The formation energy and volume per atom below were calculated for 9 crystals of space group R-3m that contain iridium with PBE, using VASP 6.6.1.

| crystal | formation energy (eV/atom) | volume per atom (Å³) |
|---|---|---|
| Sc4Al2CuIr | −0.543 | 18.3 |
| Ni3IrSi8 | −0.386 | 14.0 |
| IrRuSi4 | −0.365 | 15.5 |
| DyCo2Ir | −0.310 | 15.5 |
| Al2Cu3Ir3 | −0.142 | 13.9 |
| CoIr | 0.038 | 12.9 |
| Co2RhIr | 0.061 | 12.9 |
| Co2NiIr | 0.081 | 12.2 |
| PtIr | 0.084 | 15.0 |

Of all entries, PtIr has the highest formation energy (0.084 eV/atom) and Sc4Al2CuIr the lowest formation energy (−0.543 eV/atom). Crystals with a larger volume per atom mostly have a lower formation energy. One exception is PtIr compared with CoIr: a larger volume per atom (15.0 Å³ against 12.9 Å³), but a higher formation energy (0.084 eV/atom against 0.038 eV/atom).